### Calculated values of Young's modulus and maximum zone-centre phonon frequency without LO shift, crystals of space group P4/mmm

Below are the Young's modulus and maximum zone-centre phonon frequency without LO shift of 17 crystals of space group P4/mmm. All values come from PET-OMat-S calculations run in UPET 0.3.1.

```
crystal     Young's modulus (GPa)  max. phonon at Γ, no LO shift (cm⁻¹)
TaRu                       181.45                                 146.0
CuIr                       179.53                                 235.6
TaAl                       143.22                                 295.5
Ta2CoRu                    122.98                                 161.7
NiAg                       121.88                                 223.4
Sr2ScVO6                   216.38                                 733.4
TiAl5Ir                    163.56                                 362.0
TiNbPb2O6                  196.12                                 588.6
Ba2VNiO6                   175.72                                 603.1
Mn4In5Ni                    92.97                                 198.9
La3MnAl2O9                 244.92                                 691.7
HfTi3Nb2N6                 337.75                                 618.0
MnAl2W                     184.19                                 353.5
Fe2Ni5Pt                   225.16                                 266.7
Cd7Ge                        9.57                                 113.7
Mg6AgAu                     54.47                                 295.8
Ba2TiTaO6                  240.73                                 557.4
```

The Young's modulus ranges from 9.57 GPa for Cd7Ge to 337.75 GPa for HfTi3Nb2N6. Ranked by Young's modulus, the crystals largely follow the same ranking in maximum zone-centre phonon frequency without LO shift, but the match is not exact. One exception is TaRu compared with Mg6AgAu. Its Young's modulus of 181.45 GPa exceeds the 54.47 GPa of Mg6AgAu, while its maximum zone-centre phonon frequency without LO shift of 146.0 cm⁻¹ is lower than the 295.8 cm⁻¹ of Mg6AgAu.